This page collects calculated maximum shift of a host atom, outward shift of the neighbours and defect formation energy for 11 point defects in crystals that contain indium. The calculations used PET-OMat-S as implemented in UPET.

| crystal | crystal structure | defect | max. shift of a host atom (Å) | mean outward shift of neighbours (Å) | defect formation energy (eV) |
|---|---|---|---|---|---|
| InAlN2 | I-42d | N vacancy, cell of 31 atoms | 0.227 | 0.22 | 2.4 |
| AlIn5N6 | P3m1 | In vacancy (site 1 of 5), cell of 35 atoms | 0.218 | 0.21 | 5.9 |
| In3SbAsP | Cm | Sb-on-As antisite, cell of 36 atoms | 0.140 | 0.13 | 0.3 |
| Y2InN3 | I4/mmm | N vacancy (next to 1 In and 5 Y), cell of 29 atoms | 0.148 | 0.07 | 2.4 |
| Al5InN6 | P3m1 | N vacancy (site 1 of 6), cell of 47 atoms | 0.030 | 0.01 | 4.5 |
| InSb | I-4m2 | Sb-on-In antisite, cell of 32 atoms | 0.045 | 0.00 | 0.4 |
| Ba4In2Te2S5 | P4/mbm | S-on-Te antisite, cell of 26 atoms | 0.076 | -0.07 | -0.3 |
| Sc2AlIn2N5 | C2/m | Al-on-In antisite, cell of 30 atoms | 0.259 | -0.08 | -2.6 |
| Al2In2As3P | R3m | In vacancy (next to 1 As and 3 P), cell of 31 atoms | 0.163 | -0.15 | 3.7 |
| In7As6P | R3 | As vacancy (site 2 of 2), cell of 27 atoms | 0.432 | -0.16 | 2.2 |
| GaInSbAs | P3m1 | Ga-on-Sb antisite, cell of 36 atoms | 0.180 | -0.16 | 1.2 |

Across the table the maximum shift of a host atom ranges from 0.030 Å for the N vacancy in Al5InN6 to 0.432 Å for the As vacancy in In7As6P. The maximum shift of a host atom varies without a clear pattern when the crystals are ordered by outward shift of the neighbours. Crystals that contain phosphorus (3 of them) average 0.245 Å in maximum shift of a host atom, compared with 0.148 Å for the remaining entries. All defects are treated as neutral. Defect energies refer to exchange of atoms with the pure elements.